# Calculated band gap and effective hole mass for crystals that contain tungsten

We use VASP with SCAN to calculate the band gap and effective hole mass of 7 crystals that contain tungsten. The table shows the results. Before these calculations, we relax the crystal structures with rev-vdW-DF2.

| crystal | band gap (eV) | hole mass (mₑ) |
|---|---|---|
| W3MoSe8 (Pmm2) | 1.1 | 0.91 |
| WMo3Se4S4 (Pm) | 0.9 | 0.90 |
| WMoTe4 (P-6m2) | 0.8 | 0.51 |
| WMoTe3Se (Imm2) | 0.7 | 0.56 |
| WMo2Se2S4 (P3m1) | 0.6 | 0.93 |
| W2Mo2Te6SeS (Cm) | 0.5 | 0.58 |
| WMoTe3S (Imm2) | 0.4 | 0.60 |

We find no clear connection between the effective hole mass and the band gap of these crystals. The effective hole mass ranges from 0.51 mₑ for WMoTe4 up to 0.93 mₑ for WMo2Se2S4. Averaged over the 4 crystals that contain tellurium, the effective hole mass is 0.56 mₑ. For the remaining crystals, the mean is 0.91 mₑ.